# Computed values: mean nearest-neighbour distance and formation energy of crystals that contain titanium

Each row is one of 6 crystals that contain titanium. The mean nearest-neighbour distance and formation energy come from calculations with PBEsol. The program was SIESTA.

```
crystal              mean nearest-neighbour distance (Å)  formation energy (eV/atom)
TiNbGe2 (Pmmm)                                     2.628                     -0.4165
TiCo (CsCl type)                                   2.549                     -0.4064
TiNbCo2Si2 (P2_1/m)                                2.377                     -0.8513
Zr2HfTiNbN5 (Imm2)                                 2.195                     -2.0016
LaTiO3 (P3m1)                                      2.154                     -3.0212
Sr3Ti2NbO9 (P4/mmm)                                2.112                     -3.3968
```

TiNbGe2 has the largest mean nearest-neighbour distance in the table, at 2.628 Å. Sr3Ti2NbO9 has the smallest mean nearest-neighbour distance, at 2.112 Å. Crystals with a larger mean nearest-neighbour distance tend to have a higher formation energy as well. The rule is not strict. TiNbGe2 is an exception. Its mean nearest-neighbour distance is larger than that of TiCo (2.628 Å against 2.549 Å). Yet its formation energy is lower: -0.4165 eV/atom against -0.4064 eV/atom.